The transverse speed of sound, shear modulus, longitudinal speed of sound and density of states near the Fermi level of 7 crystals of space group Cmmm that contain oxygen are given below. Each value is a calculated result. The calculations used PBEsol in the unnamed code.

| crystal | transverse speed of sound (km/s) | shear modulus (GPa) | longitudinal speed of sound (km/s) | DOS within 0.2 eV of the Fermi level (states/eV per atom) |
|---|---|---|---|---|
| AlMoO4 | 5.143 | 139.1 | 9.041 | 0.23 |
| GaMoO4 | 4.284 | 112.0 | 7.870 | 0.24 |
| NbRuO4 | 3.496 | 79.1 | 7.491 | 0.68 |
| TiIrO4 | 3.532 | 99.9 | 7.019 | 0.37 |
| IrWO4 | 2.894 | 93.6 | 6.108 | 0.27 |
| LaWO4 | 2.572 | 49.7 | 5.646 | 0.38 |
| Ba2Cu3O5 | 2.756 | 47.0 | 5.198 | 0.33 |

- The shear modulus mostly grows with the transverse speed of sound. A few crystals may break this pattern.
- NbRuO4 and IrWO4 go against this tendency. NbRuO4 has the higher transverse speed of sound, 3.496 km/s against 2.894 km/s. Yet its shear modulus is lower, 79.1 GPa against 93.6 GPa.
- The highest shear modulus belongs to AlMoO4, with 139.1 GPa. The lowest belongs to Ba2Cu3O5, with 47.0 GPa.